Below are the Debye temperature, maximum zone-centre phonon frequency without LO shift and elastic constant C44 of 17 crystals of space group P3m1. These were computed, not measured. We used r2SCAN as run in the unnamed plane-wave code. The mean atomic mass in the table followed directly from each formula.

| crystal | elastic Debye temperature (K) | mean atomic mass (u) | max. phonon at Γ, no LO shift (cm⁻¹) | C44 (GPa) |
|---|---|---|---|---|
| CdHgTeSe | 145 | 129.89 | 171.57 | 10 |
| Ag2RhIr | 296 | 127.72 | 220.87 | 39 |
| Hg4SeS3 | 153 | 122.19 | 273.99 | 12 |
| InAlSb2 | 241 | 96.33 | 307.32 | 21 |
| HfMoN | 457 | 96.15 | 556.31 | 103 |
| Cd2HgS3 | 193 | 86.93 | 290.45 | 14 |
| GaAlSb2 | 280 | 85.06 | 319.84 | 27 |
| GaIn2As2P | 288 | 80.03 | 355.50 | 30 |
| GaAlAs2 | 370 | 61.64 | 359.91 | 37 |
| ScIn3N4 | 402 | 55.68 | 626.28 | 51 |
| Al2AsP | 464 | 39.96 | 462.35 | 38 |
| GaAlP2 | 491 | 39.66 | 440.52 | 43 |
| TiV2MoN4 | 902 | 37.72 | 638.77 | 240 |
| Al3AsP2 | 498 | 36.30 | 442.59 | 43 |
| GaBP2 | 623 | 35.62 | 740.82 | 69 |
| ScAl3Ga2N6 | 693 | 29.12 | 830.06 | 69 |
| VSiC2 | 780 | 25.76 | 819.34 | 74 |

We saw a tendency in the table. Where the elastic constant C44 was higher, the Debye temperature was mostly higher too. Compare HfMoN with Al3AsP2. The elastic constant C44 of HfMoN was 103 GPa, that of Al3AsP2 was 43 GPa. The Debye temperature came to 457 K and 498 K. So the Debye temperature of HfMoN was lower, against the tendency.

The same happened with ScIn3N4 and Al2AsP. ScIn3N4 had a higher elastic constant C44 (51 GPa for ScIn3N4, 38 GPa for Al2AsP). But its Debye temperature was lower, at 402 K compared with 464 K. We followed one group downward: GaAlP2 43 GPa, GaAlAs2 37 GPa, GaAlSb2 27 GPa. The elastic constant C44 dropped at each step.